Maximum atomic spin moments of crystals that contain zirconium

Using vdW-DF-C09 in SIESTA 5.4.2, we calculated the maximum atomic spin moments of 7 crystals that contain zirconium, and the results are listed below. Structure relaxation was done separately, with PBEsol, ahead of the calculations reported here. Unlike the other columns, the mean atomic mass comes straight from the formula rather than from the calculations.

| crystal | max. spin moment of an atom (μB) | mean atomic mass (u) |
|---|---|---|
| SrZrOsPbO6 (I-4) | 1.265 | 67 |
| ZrCrN2Cl (F222) | 2.696 | 41 |
| ZrFeN2Cl (F222) | 2.684 | 42 |
| ZrVSiC (R3m) | 0.274 | 46 |
| ZrVN2Cl (I-4m2) | 1.617 | 41 |
| ZrCoN2Cl (F222) | 1.677 | 43 |
| SrZrRuPbO6 (I-4) | 1.306 | 58 |

In most cases, the crystals with a larger maximum atomic spin moment show a lower mean atomic mass. Exceptions exist. For ZrFeN2Cl, the maximum atomic spin moment is 2.684 μB and the mean atomic mass 42 u, for ZrVN2Cl they are 1.617 μB and 41 u, so the maximum atomic spin moment of ZrFeN2Cl is larger while its mean atomic mass is higher.